Below are the net spin moment per atom and density of states near the Fermi level of 8 single layers. The values are results of LDA calculations carried out with FLEUR. Before the calculations, the structures were relaxed using rev-vdW-DF2.

```
crystal    net moment per atom (μB)  DOS within 0.2 eV of the Fermi level (states/eV per atom)
FeI2                          1.332                                                       1.30
FeBr2                         1.333                                                       1.02
FeCl2                         1.333                                                       0.83
CrTe2                         0.785                                                       0.75
FeBi2Se4                      0.571                                                       0.70
CrPI                          0.661                                                       0.69
MnGe2Te4                      0.391                                                       0.45
HfCrTe2S2                     0.405                                                       0.41
```

The 4 crystals that contain iron have a mean net spin moment per atom of 1.142 μB. For the others, the mean is 0.560 μB. For most crystals in the table, a higher density of states near the Fermi level corresponds to a larger net spin moment per atom. The trend is broken by FeI2 and FeCl2. With 1.30 states/eV per atom, FeI2 has a higher density of states near the Fermi level than FeCl2 with 0.83 states/eV per atom, but the net spin moment per atom of FeI2 (1.332 μB) is smaller than that of FeCl2 (1.333 μB).